Calculations with PBE in Quantum ESPRESSO 7.5 yield the density of states near the Fermi level and work function for 12 films that contain selenium. These values make up the table. Before these calculations, the structures were relaxed with PBEsol.

\begin{tabular}{lrrrr}
\hline
crystal & crystal structure & film & DOS within 0.2 eV of the Fermi level (states/eV per atom) & work function (eV) \\
\hline
MnCdSeS(11-20) & R3m & 7.6 Å & 0.150 & 4.4 \\
PtTeSe(11-20) & P3m1 & 9.8 Å & 0.293 & 4.7 \\
Cr2SeO3(100) & – & 9 Å, Se at the surface & 0.404 & 5.4 \\
Ru2W2SeO7(010) & – & 14 Å, Se at the surface & 0.444 & 4.7 \\
ScPb2Se3(001) & – & 8 Å, Pb at the surface & 0.521 & 3.1 \\
NiTeSe(11-20) & P3m1 & 7.4 Å & 0.641 & 4.7 \\
Ir5Se2O8(100) & – & 11 Å, Se at the surface & 0.683 & 4.9 \\
Co3Te4Se2(010) & – & 9 Å, Se at the surface & 0.816 & 5.0 \\
Ni3Se4(001) & C2/m & 5.3 Å & 0.826 & 5.1 \\
KVSe2(001) & C2/c & 10.4 Å & 0.831 & 3.8 \\
AgSe(110) & zinc blende & 12.4 Å & 0.921 & 5.8 \\
TlNi2SeS(101) & – & 7 Å, Se at the surface & 0.980 & 4.3 \\
\hline
\end{tabular}

In these data, the density of states near the Fermi level and the work function appear unrelated. Similar densities of states near the Fermi level need not mean similar work functions. For Ni3Se4(001) and KVSe2(001) the density of states near the Fermi level is 0.826 states/eV per atom and 0.831 states/eV per atom, while the work function is 5.1 eV and 3.8 eV.